Worked example: band gap and electron affinity for films with (100) faces that contain oxygen

The table lists 8 films with (100) faces that contain oxygen together with their band gap and electron affinity. All values were calculated with LDA in SIESTA 5.4.2. The crystal structures were relaxed beforehand with PBEsol.

| crystal | crystal structure | film | band gap (eV) | electron affinity (eV) |
|---|---|---|---|---|
| LiNiO2(100) | C2/m | 4.7 Å | 0.165 | 6.775 |
| GeO2(100) | rutile | 4.4 Å | 2.509 | 6.257 |
| Zr3S2O4(100) | – | 8 Å, S at the surface | 1.212 | 5.315 |
| LiMnPO4(100) | I-4 | 12.1 Å | 1.313 | 4.405 |
| ScInO3(100) | C2/m | 17.2 Å | 2.013 | 4.315 |
| YAlO3(100) | Pnma | 8.0 Å | 3.486 | 3.086 |
| Li3Al2GaO6(100) | C2/m | 4.3 Å | 2.320 | 2.562 |
| SrHfO3(100) | Pnma | 8.6 Å | 3.679 | 2.285 |

- Next we compare the electron affinity with the band gap. Crystals with a larger electron affinity mostly have a smaller band gap.
- An exception to the trend: GeO2(100) has a larger electron affinity than LiMnPO4(100) (6.257 eV against 4.405 eV), but a larger band gap (2.509 eV against 1.313 eV).
- Of all the crystals, SrHfO3(100) has the largest band gap, with 3.679 eV. At the other end stands LiNiO2(100), with 0.165 eV.
- Split the table into two groups. The 3 crystals that contain lithium have a mean band gap of 1.266 eV. The others have a mean of 2.580 eV.